**Results for crystals that contain gallium: mean nearest-neighbour distance and density**

The table lists the mean nearest-neighbour distance and density of 12 crystals that contain gallium, which I calculated with GFN1-xTB in tblite.

```
crystal,structure,mean nearest-neighbour distance (Å),density (g/cm³)
Ga5As4P,R3m,2.4785,4.8
AlGa2AsP2,C222_1,2.4170,3.8
Al2Ga2SbAs3,P-4m2,2.4661,4.7
Al2GaInAsP3,Amm2,2.4135,3.7
Ga3In4AsP6,R3m,2.4855,4.5
Al6GaBP8,F-43m,2.3169,2.5
AlGaIn2AsP3,Cm,2.4151,4.3
Ga5InAsP5,P3m1,2.4403,4.2
Al2Ga2InAs5,R3m,2.4461,4.9
Al2GaIn2P5,Pm,2.4256,3.6
Al5Ga2As7,C2,2.4267,4.2
GaIn2BP4,P-4m2,2.3478,4.2
```

Crystals with a higher density mostly have a larger mean nearest-neighbour distance as well. One exception is GaIn2BP4: its density is higher than that of Al2GaIn2P5 (4.2 g/cm³ against 3.6 g/cm³), yet its mean nearest-neighbour distance is smaller (2.3478 Å against 2.4256 Å). At the top of the range in mean nearest-neighbour distance is Ga3In4AsP6 with 2.4855 Å, at the bottom Al6GaBP8 with 2.3169 Å. I cannot tell from calculations of this kind whether all of these crystals can be made, and some exist only on paper.